### Point defects in crystals that contain magnesium: defect formation energy and density of states near the Fermi level

Here we compare 11 point defects in crystals that contain magnesium. We calculate their defect formation energy and density of states near the Fermi level with PBEsol, using VASP.

| crystal | crystal structure | defect | defect formation energy (eV) | DOS within 0.4 eV of the Fermi level (states/eV per atom) |
|---|---|---|---|---|
| MgZn | P6_3/mmc | Zn-on-Mg antisite (6-fold site), cell of 36 atoms | -0.5 | 0.3 |
| MgCu | P4mm | Mg-on-Cu antisite (13-fold site), cell of 24 atoms | 0.3 | 0.3 |
| MgGeSbN | P3m1 | N interstitial, cell of 37 atoms | 0.7 | 0.1 |
| Li4MgHg2Ge | R3m | Li vacancy (next to 3 Ge, 4 Hg, 4 Li and 3 Mg), cell of 31 atoms | 1.0 | 0.3 |
| Mg14AgSb | P-6m2 | Mg interstitial, cell of 33 atoms | 1.2 | 0.4 |
| Mg3In | Cu3Au type | B interstitial, cell of 33 atoms | 1.3 | 0.4 |
| CaMg14Nb | P-6m2 | Mg interstitial, cell of 49 atoms | 1.5 | 0.6 |
| SrCa3Mg8 | P3m1 | Ca vacancy (next to 4 Ca and 12 Mg), cell of 35 atoms | 1.8 | 0.7 |
| LaMg2 | cubic Laves | Mg interstitial, cell of 25 atoms | 1.8 | 0.9 |
| Mg6ZnCrO8 | P4/mmm | Mg vacancy (site 2 of 3), cell of 31 atoms | 2.1 | 0.0 |
| MgCuBi | half-Heusler | Bi vacancy, cell of 23 atoms | 2.5 | 0.3 |

The Mg interstitial in LaMg2 has the highest density of states near the Fermi level in the table, 0.9 states/eV per atom, and the Mg vacancy in Mg6ZnCrO8 has the lowest density of states near the Fermi level, 0.0 states/eV per atom. The defect formation energy does not follow the density of states near the Fermi level in any clear way across these crystals. All defects here carry no charge. We compute their energies for atoms exchanged with the pure elements.